The table holds calculated band gap and surface energy of 12 films with (110) faces that contain sulfur. Method: PBEsol. Program: GPAW.

```
crystal,crystal structure,film,band gap (eV),surface energy (J/m²)
CaSO4(110),F-43m,12.0 Å,4.90,0.174
SiS2(110),I-42d,7.8 Å,2.28,0.697
MgS(110),rock salt,3.7 Å,2.12,0.770
RbInS2(110),I-42d,7.8 Å,2.05,0.360
LaSO(110),Cmce,13.4 Å,1.60,0.970
CdS(110),zinc blende,18.5 Å,1.30,0.434
Cd3SeS2(110),Cmc2_1,18.8 Å,1.29,0.358
Pb3SeS2(110),I4/mmm,12.0 Å,0.97,0.222
Pb4Se3S(110),P4/mmm,15.1 Å,0.55,0.266
Sb2AsS2(110),C2/m,14.7 Å,0.23,0.574
MgCdS2(110),P4/mmm,15.9 Å,0.21,0.410
PbSnS2(110),P4/mmm,8.7 Å,0.18,0.320
```

Here the surface energy says little about the band gap. No clear trend is seen. LaSO(110) has the highest surface energy in the table, 0.970 J/m². The lowest surface energy belongs to CaSO4(110), with 0.174 J/m².